Calculated ionisation energy and minimum direct gap, single layers

We calculate ionisation energy and minimum direct gap for 9 single layers with optB86b-vdW, running VASP 6.6.1, and list the results below. Before these calculations, another method, PBE+D3(BJ), relaxes the crystal structures.

| crystal | ionisation energy (eV) | minimum direct gap (eV) |
|---|---|---|
| MgCdCl4 | 8.02 | 4.2 |
| ZnGeBr6 | 7.02 | 1.4 |
| ZrSnS4 | 6.65 | 0.9 |
| AgNO2 | 6.56 | 1.9 |
| HfS2 | 6.47 | 2.0 |
| GaS | 6.44 | 2.6 |
| GaSe | 6.01 | 2.1 |
| GeP | 5.72 | 1.7 |
| WMoSe4 | 5.37 | 1.5 |

Comparing the minimum direct gap with the ionisation energy across the table reveals no clear pattern. For the ionisation energy, MgCdCl4 leads the table with 8.02 eV, and WMoSe4 comes last with 5.37 eV.